The table below gathers 14 crystals that contain calcium and gives their effective electron mass and band gap, all calculated with PBEsol in VASP 6.6.1.

| crystal | structure | electron mass (mₑ) | band gap (eV) |
|---|---|---|---|
| CaTiAl2O6 | P4/mmm | 0.855 | 0.378 |
| BaCaPI | Pmm2 | 0.356 | 0.505 |
| CaBiO3 | P2_1/c | 0.595 | 0.655 |
| Ca2ZrPbO6 | P4/mmm | 0.238 | 0.886 |
| CaHfPb2O6 | P4mm | 0.277 | 1.050 |
| CaMg2CdI2N2 | Cmm2 | 0.449 | 1.058 |
| CaIn2Se4 | Aem2 | 0.186 | 1.329 |
| Ba2SrCaTi4O12 | I4/mmm | 0.542 | 1.766 |
| CaMg2CdSe4 | Cm | 0.185 | 1.889 |
| SrCaLi4Nb4O14 | Amm2 | 0.553 | 1.996 |
| CaMg3CdO5 | Imm2 | 0.316 | 2.312 |
| Ca3Sn2O7 | Cmcm | 0.420 | 2.533 |
| Ca2HfSnO6 | Fm-3m | 0.358 | 3.679 |
| Ca2ZrHfO6 | I4/m | 0.852 | 3.899 |

The effective electron mass spans a range from 0.185 mₑ for CaMg2CdSe4 up to 0.855 mₑ for CaTiAl2O6. The effective electron mass and the band gap show no clear connection in this table.